**Films with (100) faces: surface energy and mean nearest-neighbour distance**

Here we look at 12 films with (100) faces. For each one, the table gives the surface energy and mean nearest-neighbour distance, calculated with MACE-MPA-0 using MACE.

```
crystal        crystal structure    film  surface energy (J/m²)  mean nearest-neighbour distance (Å)
MgSiO3(100)                 C2/m  18.5 Å                  0.197                                1.719
SiO2(100)                 rutile   6.3 Å                  0.990                                1.744
FeB2(100)                   Pnma  11.9 Å                  1.832                                1.811
LuNi2B2C(100)             I4/mmm   6.9 Å                  2.030                                1.837
LaCuSbO(100)              P4/nmm   4.1 Å                  0.654                                2.388
TaVP2(100)                  Imm2   8.0 Å                  2.328                                2.389
LaFeSi(100)               P4/nmm  12.1 Å                  1.160                                2.479
LaClO(100)                P4/nmm  10.2 Å                  0.712                                2.570
Cu3Sn(100)                  Pmmn   8.5 Å                  0.802                                2.653
TaWMo(100)                  Fmm2   4.8 Å                  3.513                                2.654
Al6Ga(100)                  C2/m   4.7 Å                  0.824                                2.776
ZrInCuBi(100)             P4/nmm   6.3 Å                  0.734                                2.800
```

The crystal with the largest mean nearest-neighbour distance is ZrInCuBi(100) (2.800 Å), and the one with the smallest mean nearest-neighbour distance is MgSiO3(100) (1.719 Å). If we compare the surface energy with the mean nearest-neighbour distance, no clear pattern appears. Knowing one of them here does not tell us much about the other.